Change in volume per atom and density of states near the Fermi level were calculated for 13 point defects in crystals that contain tungsten with r2SCAN+D3(BJ) in the unnamed plane-wave code and are collected below.

| crystal | crystal structure | defect | change in volume (%) | DOS within 0.4 eV of the Fermi level (states/eV per atom) |
|---|---|---|---|---|
| W2Mo2Te5Se3 | Pm | As-doped, cell of 24 atoms | -2.32 | 0.29 |
| ReWMo2Se8 | Imm2 | 6.25% P | -2.24 | 0.22 |
| Hf3W3Sb2 | R32 | 25% Ge | -1.56 | 0.54 |
| NbWTe2Se2 | P-6m2 | 25% Sb | -1.44 | 0.39 |
| WMo2SnTe8 | Pm | P-doped, cell of 24 atoms | -1.41 | 0.42 |
| TaWSe2S2 | P3m1 | 25% As | -1.30 | 0.39 |
| W2Mo2Te7Se | Pm | Bi-doped, cell of 24 atoms | -1.12 | 0.31 |
| Hf3WSe8 | Pmm2 | Br-doped, cell of 24 atoms | -0.22 | 0.47 |
| Ta2WMoS8 | Cm | Cl-doped, cell of 24 atoms | -0.13 | 0.31 |
| Ta2W2TeS7 | P3m1 | P-doped, cell of 36 atoms | -0.12 | 0.34 |
| Nb2WMoS8 | Pmm2 | Ga-doped, cell of 48 atoms | 0.13 | 0.37 |
| NbWSe2S2 | P3m1 | Sb-doped, cell of 24 atoms | 0.74 | 0.31 |
| TaW2MoS8 | Pmm2 | 25% Nb | 1.04 | 0.31 |

In this set, change in volume per atom does not follow density of states near the Fermi level in any clear way.